**Crystals that contain oxygen, computed band gaps**

For 10 crystals that contain oxygen, the band gaps were calculated with PBEsol using Quantum ESPRESSO 7.5. The results are collected in the following table. All calculations start from geometries relaxed with PBE. Unlike the other columns, the mean atomic mass is not obtained from the calculations but from the composition.

```
crystal     structure  band gap (eV)  mean atomic mass (u)
Ba2TaSnO6      P4/mmm           0.00                    67
YTaO4           I-4m2           2.51                    56
BaSrHfTiO6       Pmmm           2.31                    55
W3TeO12          Pmmm           1.20                    54
Ba2CoNiO5      P4/mmm           0.00                    52
ZrHfNb2O8        Pmm2           0.00                    49
La2TiFeO6      P4/mmm           0.00                    48
ZrSnO4           Cmmm           1.93                    46
LiNbO3            R-3           3.92                    30
LiNiO2          Fd-3m           0.00                    24
```

Comparing the mean atomic mass with the band gap across the table reveals no clear pattern.